### Band gap and maximum zone-centre phonon frequency without LO shift for a set of crystals that contain phosphorus

Listed here are the band gap and maximum zone-centre phonon frequency without LO shift of 10 crystals that contain phosphorus. All values were obtained from RPBE calculations run in SIESTA.

```
crystal	band gap (eV)	max. phonon at Γ, no LO shift (cm⁻¹)
AlBP2 (P3m1)	0.7	688.13
Al2PN (P3m1)	0.0	620.20
Rb4CuPBr3 (P-6m2)	0.0	474.09
AlP (zinc blende)	1.7	430.84
Al2AsP (P-4m2)	1.4	403.13
AlInP2 (P-4m2)	1.6	397.46
NbP (I4_1md)	0.0	378.84
Al3Sb2P (I-4m2)	0.9	375.36
Ga3Sb2P (I-4m2)	0.0	298.21
In3Sb2P (I-4m2)	0.0	258.94
```

No clear relation between band gap and maximum zone-centre phonon frequency without LO shift is seen in this table. The mean band gap is 1.1 eV for the 6 crystals that contain aluminium and 0.0 eV for all others in the table.